# Electron affinity, ionisation energy and band gap of films with (10-10) faces

For 17 films with (10-10) faces we have calculated the electron affinity, ionisation energy and band gap with HSE06@PBE, using GPAW 26.7.0, and the results are collected in the following table. The structures used here are not relaxed with the present method but had been relaxed earlier with r2SCAN.

| crystal | crystal structure | film | electron affinity (eV) | ionisation energy (eV) | band gap (eV) |
|---|---|---|---|---|---|
| HfSiO4(10-10) | P6_3mc | 5.1 Å | 2.5 | 8.886 | 6.340 |
| CsICl2(10-10) | R-3m | 3.6 Å | 3.3 | 7.375 | 4.036 |
| ZnO(10-10) | wurtzite | 11.2 Å | 4.7 | 7.245 | 2.554 |
| BeS(10-10) | wurtzite | 11.8 Å | 2.5 | 7.011 | 4.515 |
| AlInO3(10-10) | P6_3/mmc | 8.5 Å | 3.9 | 6.953 | 3.027 |
| ZnSe(10-10) | wurtzite | 3.5 Å | 3.1 | 6.435 | 3.297 |
| AlGa5N6(10-10) | P31m | 4.8 Å | 3.8 | 6.378 | 2.568 |
| Cd2SeS(10-10) | P6_3mc | 7.3 Å | 4.4 | 6.280 | 1.881 |
| CdSe(10-10) | wurtzite | 11.2 Å | 4.3 | 6.237 | 1.900 |
| AlP(10-10) | wurtzite | 13.4 Å | 3.6 | 6.118 | 2.511 |
| ZnPbSeS(10-10) | P6_3mc | 6.8 Å | 3.2 | 5.912 | 2.726 |
| ZnS(10-10) | P6_3mc | 7.7 Å | 3.8 | 5.836 | 2.064 |
| Al2GaB3N6(10-10) | P31m | 12.8 Å | 2.1 | 5.826 | 3.732 |
| AlAs(10-10) | wurtzite | 14.0 Å | 3.5 | 5.715 | 2.174 |
| Ga2InP3(10-10) | P6_3mc | 10.2 Å | 3.6 | 5.459 | 1.829 |
| GaAs(10-10) | wurtzite | 6.9 Å | 3.6 | 5.337 | 1.767 |
| Ga6SbAs5(10-10) | P31m | 18.2 Å | 3.8 | 5.073 | 1.316 |

The band gap spans a range from 1.316 eV for Ga6SbAs5(10-10) up to 6.340 eV for HfSiO4(10-10). On the whole, the band gap is larger where the ionisation energy is higher. This is a tendency, not a strict law. Exceptions exist, and ZnO(10-10) and Al2GaB3N6(10-10) provide one. Although ZnO(10-10) has the higher ionisation energy of the two, 7.245 eV against 5.826 eV, its band gap of 2.554 eV is smaller than that of Al2GaB3N6(10-10), 3.732 eV.